**Crystals of three elements and their Poisson's ratio, Debye temperature, longitudinal speed of sound and formation energy**

For 18 crystals of three elements we ran PBEsol calculations in VASP 6.6.1. The table shows the resulting Poisson's ratio, Debye temperature, longitudinal speed of sound and formation energy.

| crystal | structure | Poisson's ratio | elastic Debye temperature (K) | longitudinal speed of sound (km/s) | formation energy (eV/atom) |
|---|---|---|---|---|---|
| B8P7N | P3m1 | 0.1431 | 1105 | 11.579 | -0.3772 |
| Ti2PdSi2 | P4/mbm | 0.2460 | 567 | 7.207 | -0.8668 |
| LaGaO3 | cubic perovskite | 0.2634 | 563 | 6.790 | -2.7605 |
| MgZn2S3 | P-3m1 | 0.2648 | 454 | 6.152 | -0.8476 |
| Al2BiAs | P-4m2 | 0.2723 | 265 | 4.292 | -0.1076 |
| AlFeMo | I4mm | 0.2767 | 545 | 6.924 | -0.2396 |
| Al2NiRu | Heusler | 0.2958 | 517 | 6.699 | -0.6840 |
| In4BiP3 | P-43m | 0.3029 | 232 | 3.990 | -0.0716 |
| Zn4TeSe3 | Pm-3m | 0.3041 | 283 | 4.314 | -0.3133 |
| In3P2N | I-4m2 | 0.3161 | 302 | 4.873 | -0.0261 |
| Nb6IrSn | Pm-3 | 0.3169 | 369 | 5.537 | -0.2939 |
| MgAgP | P4/nmm | 0.3186 | 340 | 5.116 | -0.3102 |
| Zn3CdSe8 | R-3 | 0.3213 | 252 | 4.078 | -0.3289 |
| BaCd3O4 | Pm-3m | 0.3445 | 310 | 4.704 | -1.3124 |
| LuYO3 | C2/m | 0.3552 | 357 | 5.273 | -3.6086 |
| MgZn3O4 | Cm | 0.3644 | 424 | 6.244 | -1.7982 |
| Sc3AuPt2 | P-3m1 | 0.3647 | 246 | 4.158 | -1.0722 |
| Ti3SiC4 | P-43m | 0.3791 | 518 | 8.060 | -0.0457 |

We do not see any clear link between formation energy and Debye temperature for these crystals.